Table of net spin moments per atom for crystals of space group Pmm2

Here we compare 15 crystals of space group Pmm2. We calculate their net spin moments per atom with PBE, using VASP. Before these calculations, we relax the crystal structures with PBEsol. The formula fixes the mean atomic mass, so no calculation enters it.

| crystal | net moment per atom (μB) | mean atomic mass (u) |
|---|---|---|
| In2Co3Ag3Bi2 | 0.3 | 114.80 |
| Fe2Ni3Pt3 | 1.2 | 109.13 |
| Fe2CoPt2Ru3 | 0.7 | 108.00 |
| Mn2FePd4Pt | 1.5 | 98.31 |
| BaCrTeS | 1.0 | 87.25 |
| Co6PdIr | 1.3 | 81.53 |
| Mn2FeCu4Pt | 1.3 | 76.87 |
| Co5CuSn2 | 0.6 | 74.45 |
| Fe3CoNi4Pd4 | 1.2 | 73.91 |
| MnFe2Ni6Pd3 | 1.2 | 69.84 |
| CoCu | 0.8 | 61.24 |
| MnFe2Co3Ni6 | 1.4 | 57.97 |
| Fe2Co3Ni | 1.7 | 57.86 |
| Na4Mn4As3P | 0.5 | 47.29 |
| Na4Cr4As3P | 0.8 | 46.31 |

In this table, the net spin moment per atom and the mean atomic mass show no clear relation. We find the largest net spin moment per atom for Fe2Co3Ni, at 1.7 μB, and the smallest net spin moment per atom for In2Co3Ag3Bi2, at 0.3 μB. The mean net spin moment per atom comes to 1.3 μB for the 8 crystals that contain iron, against 0.8 μB for the rest.